## Crystals of space group I4/mmm: minimum direct gaps

Calculations with HSE06@PBE, run in GPAW 26.7.0, supply the minimum direct gaps of the 8 crystals of space group I4/mmm in the table. The structures we use had previously been relaxed with a different method, r2SCAN. The calculations play no part in the mean atomic mass, which the formula already gives.

```
crystal  minimum direct gap (eV)  mean atomic mass (u)
Sr2HfO4                     5.66                    60
Zr2HfO6                     5.54                    51
Ba2GeO4                     4.44                    59
K2HgO2                      3.74                    62
Sr4P2O                      2.12                    61
Sr4As2O                     2.03                    74
Sr4Sb2O                     1.82                    87
Sr4Bi2O                     1.71                   112
```

On the whole, the mean atomic mass falls as the minimum direct gap rises: where the minimum direct gap is larger, the mean atomic mass is mostly lower. Compare Sr2HfO4 with Zr2HfO6: the minimum direct gap of Sr2HfO4, 5.66 eV, exceeds that of Zr2HfO6, 5.54 eV, yet the mean atomic mass of Sr2HfO4, 60 u, is higher than the 51 u of Zr2HfO6. Replacing one element by the next in its group lowers the minimum direct gap each time: Sr4P2O 2.12 eV, Sr4As2O 2.03 eV, Sr4Sb2O 1.82 eV, Sr4Bi2O 1.71 eV.